# Results for crystals of two elements: formation energy and shear modulus

I ran MACE-MPA-0 calculations in MACE 0.3.16 for 16 crystals of two elements, and the table gives the resulting formation energy and shear modulus.

```
crystal    structure  formation energy (eV/atom)  shear modulus (GPa)
Cu7Mo6          R-3m                      0.1806                78.93
PdIr3     Cu3Au type                      0.1588               156.33
Si3Sn5          P3m1                      0.1526                16.56
Al4Sn         I4/mmm                      0.1032                11.81
CuRh            Pmma                      0.1022                61.54
CuIr           P-3m1                      0.0707                92.02
BiSb             R3m                     -0.0097                12.38
PtGe4         P4/nbm                     -0.0905                23.05
TiAl3         I4/mmm                     -0.4054                86.32
Zr3C          P6_322                     -0.4166                39.29
YAl2     cubic Laves                     -0.5322                55.03
TiSi2         P6_222                     -0.5771               115.91
NbP2          I4/mmm                     -0.5811               100.14
ScP        rock salt                     -1.5037                73.78
In3O4          Fd-3m                     -1.5785                33.28
BaS        rock salt                     -2.0846                25.58
```

I could not see any clear link between the shear modulus and the formation energy in these results. Taking only the 3 crystals that contain copper, I got a mean formation energy of 0.1178 eV/atom. The others gave a mean of -0.5665 eV/atom.